14 crystals of three elements were calculated with MS2 in GPAW. The table gives their densities of states near the Fermi level. The calculations used structures previously relaxed with r2SCAN. Unlike the other columns, mean atomic mass follows directly from the formula.

```
crystal          structure  mean atomic mass (u)  DOS within 0.2 eV of the Fermi level (states/eV per atom)
Au2SnBi              P-6m2                 180.4                                                       0.45
YTlAu2             Heusler                 171.8                                                       0.42
AgAuSn8               C222                 125.5                                                       0.44
CuAg2Pb             Pmn2_1                 121.6                                                       0.28
CuAg2Sn             Pmn2_1                  99.5                                                       0.27
InBSb2                C222                  92.3                                                       0.47
SiGe2Sn3                Cm                  88.2                                                       0.03
LaRh3B2             P6/mmm                  78.2                                                       0.53
BaWO3     cubic perovskite                  73.8                                                       0.34
RuBiO3                 R3c                  71.6                                                       0.57
SrWO3     cubic perovskite                  63.9                                                       0.33
Rb2WCl6              Fm-3m                  63.1                                                       1.31
IrRuO4                Cmmm                  59.5                                                       0.44
TiAl6W                C2/m                  49.2                                                       0.22
```

Rb2WCl6 has the highest density of states near the Fermi level in the table, 1.31 states/eV per atom, and SiGe2Sn3 the lowest, 0.03 states/eV per atom. In this set, density of states near the Fermi level shows no clear dependence on mean atomic mass. The mean atomic mass barely differs between SrWO3 (63.9 u) and Rb2WCl6 (63.1 u). The density of states near the Fermi level does: 0.33 states/eV per atom against 1.31 states/eV per atom.